**Crystals of space group Pmm2 that contain sulfur and their calculated lattice parameter b, lattice parameter c and mean nearest-neighbour distance**

This table holds calculated values of the lattice parameter b, lattice parameter c and mean nearest-neighbour distance for 8 crystals of space group Pmm2 that contain sulfur, obtained with r2SCAN+D3(BJ) in VASP.

```
crystal,b (Å),c (Å),mean nearest-neighbour distance (Å)
TaNbW2S8,12.26,5.63,2.4311
NbMo3S8,12.17,5.57,2.4098
NbReW2S8,11.99,5.55,2.4012
VMo3S8,12.12,5.50,2.3762
TaMoSn2S8,12.04,6.16,2.4725
TaMo3S8,12.20,5.57,2.4115
NbReMo2S8,11.94,5.56,2.3996
W2SeS3,12.60,5.54,2.4246
```

The lattice parameter c is largest for TaMoSn2S8, at 6.16 Å, and smallest for VMo3S8, at 5.50 Å. Where the mean nearest-neighbour distance is larger, the lattice parameter c is mostly larger too.

An exception is W2SeS3: its mean nearest-neighbour distance of 2.4246 Å is larger than that of NbMo3S8 (2.4098 Å), while its lattice parameter c of 5.54 Å is smaller than that of NbMo3S8 (5.57 Å). The mean lattice parameter c is 5.79 Å among the 3 crystals that contain tantalum and 5.54 Å among the others.